**Crystals that contain bismuth, calculated net spin moment per atom and formation energy**

The table lists the net spin moment per atom and formation energy of 13 crystals that contain bismuth, calculated with PBE in VASP.

```
crystal,net moment per atom (μB),formation energy (eV/atom)
TiMn2Bi (I4/mcm),1.33,0.34
MnPbBi (Fddd),1.10,0.20
FeBiSb (P2_1/c),0.38,0.12
SrFe2Bi2 (Pm),0.00,0.10
ZrVBi3Sb (Pnnm),0.21,-0.07
Mn2Rh2Bi3Sb (Pm),0.00,-0.08
Hf5Mn2Bi (I4/mcm),0.14,-0.08
SrCaFe2Bi4 (P4mm),0.69,-0.18
K6FeBi5 (Pmmn),0.25,-0.23
Na8VBi4 (Fd-3m),0.08,-0.27
DyBi (NiAs type),2.35,-0.82
AlFeBiAsO6 (R3),0.50,-1.57
Sc2TiBiO6 (R3),0.10,-2.73
```

There is no clear relation between the formation energy and the net spin moment per atom of these crystals.

These calculations do not show whether all of these crystals can be made. Some of them exist only on paper.